**Calculated electron affinity and minimum direct gap for films that contain selenium**

Entries: 10 films that contain selenium. For each, electron affinity and minimum direct gap as calculated with PBE+D3(BJ) (VASP 6.6.1). Input structures: relaxed with PBE.

| crystal | crystal structure | film | electron affinity (eV) | minimum direct gap (eV) |
|---|---|---|---|---|
| CdSe(110) | zinc blende | 8.8 Å | 4.4 | 1.348 |
| BiSeI(010) | Pnma | 8.4 Å | 3.8 | 1.969 |
| Zn3TeSeS(010) | Cm | 8.2 Å | 3.7 | 1.974 |
| ZnHgSeS(11-20) | P3m1 | 8.3 Å | 4.5 | 1.344 |
| ZnHgSe2(11-20) | R3m | 8.5 Å | 4.6 | 1.030 |
| Cd2SeS(11-20) | P3m1 | 8.6 Å | 4.3 | 1.684 |
| ZnIn2Se4(101) | I-42m | 15.7 Å | 4.9 | 0.886 |
| HgSe(110) | zinc blende | 11.1 Å | 5.0 | 0.312 |
| AlAgSeS(010) | Cc | 12.5 Å | 4.1 | 1.796 |
| NaGaSe2(101) | I4/mcm | 4.9 Å | 2.6 | 1.954 |

In most rows a larger minimum direct gap goes with a smaller electron affinity. Exception: BiSeI(010) has the larger minimum direct gap (1.969 eV vs 1.954 eV for NaGaSe2(101)), but its electron affinity is larger (3.8 eV vs 2.6 eV). Of all entries, Zn3TeSeS(010) has the largest minimum direct gap and HgSe(110) the smallest (1.974 eV and 0.312 eV).